Log entry: defect formation energy and density of states near the Fermi level of hydrogen interstitials

The numbers in this table are calculated, not measured: defect formation energy and density of states near the Fermi level for 10 hydrogen interstitials, from PBE runs in VASP.

| crystal | crystal structure | defect | defect formation energy (eV) | DOS within 0.4 eV of the Fermi level (states/eV per atom) |
|---|---|---|---|---|
| RuSi | CsCl type | H interstitial, cell of 33 atoms | 1.8 | 0.194 |
| WMo3N4 | P-6m2 | H interstitial, cell of 33 atoms | 1.7 | 0.403 |
| B3AsN2 | Imm2 | H interstitial, cell of 31 atoms | 1.4 | 0.064 |
| TaSiAs | P4/nmm | H interstitial, cell of 25 atoms | 1.3 | 0.257 |
| NbCrN | P4/nmm | H interstitial, cell of 25 atoms | 0.4 | 0.411 |
| Rh | hcp | H interstitial, cell of 37 atoms | 0.3 | 1.686 |
| TaMoC2 | P-6m2 | H interstitial, cell of 37 atoms | -0.1 | 0.460 |
| Ta | bcc | H interstitial, cell of 33 atoms | -0.3 | 1.242 |
| Ti | hcp | H interstitial, cell of 37 atoms | -0.4 | 1.242 |
| Nb5Si3 | P6_3/mcm | H interstitial, cell of 33 atoms | -0.7 | 0.655 |

The defect formation energy of the H interstitial in RuSi is highest in the table at 1.8 eV, while that of the H interstitial in Nb5Si3 is lowest at -0.7 eV. Roughly speaking, defect formation energy runs against density of states near the Fermi level: a higher density of states near the Fermi level mostly goes with a lower defect formation energy.

Compare the H interstitial in Rh with the H interstitial in Nb5Si3: density of states near the Fermi level is 1.686 states/eV per atom and 0.655 states/eV per atom, defect formation energy is 0.3 eV and -0.7 eV. So the H interstitial in Rh has the higher density of states near the Fermi level but the higher defect formation energy. The 3 crystals that contain nitrogen have a mean defect formation energy of 1.2 eV. For the others the mean is 0.3 eV.

Defect energies are for neutral defects, with atoms exchanged with the pure elements.